Crystals that contain oxygen, maximum atomic spin moment, density of states near the Fermi level and degree of spin polarisation near the Fermi level

For 17 crystals that contain oxygen I calculated the maximum atomic spin moment, density of states near the Fermi level and degree of spin polarisation near the Fermi level with PBE, using VASP. The results are in the table below.

```
crystal,max. spin moment of an atom (μB),DOS within 0.2 eV of the Fermi level (states/eV per atom),degree of spin polarisation (%)
CoO (P4_2/mmc),0.364,1.183,63.17
Nd2TiAlO6 (P4/mmm),3.158,1.067,96.15
V2SeI2O (P4mm),1.507,0.885,14.67
RbLaRu2O6 (P4/mmm),0.290,0.700,10.68
CaRu2PbO6 (Imm2),1.131,0.620,30.85
CaTiRu2O6 (R32),0.687,0.601,41.13
LaYFe2O6 (P4/mmm),2.563,0.502,65.11
Sr2RuSnO6 (C2/m),1.396,0.501,99.88
K2IrMoO6 (P4/mmm),0.394,0.405,10.00
VPbO3 (cubic perovskite),0.540,0.388,29.05
CaFeCO2 (P4/mmm),2.024,0.350,6.69
Sc2CuPbO6 (P-6m2),0.228,0.308,41.36
ZrRuPb2O6 (I4/m),1.382,0.294,96.78
La3TiO6 (P3m1),0.859,0.267,99.99
BaFe2PbO6 (P4/mmm),2.960,0.231,14.42
La2NiSiO6 (P4/mmm),0.506,0.183,49.76
MnCdO2 (P4/mmm),4.489,0.106,85.75
```

In this set, maximum atomic spin moment and degree of spin polarisation near the Fermi level do not seem to be related in any clear way.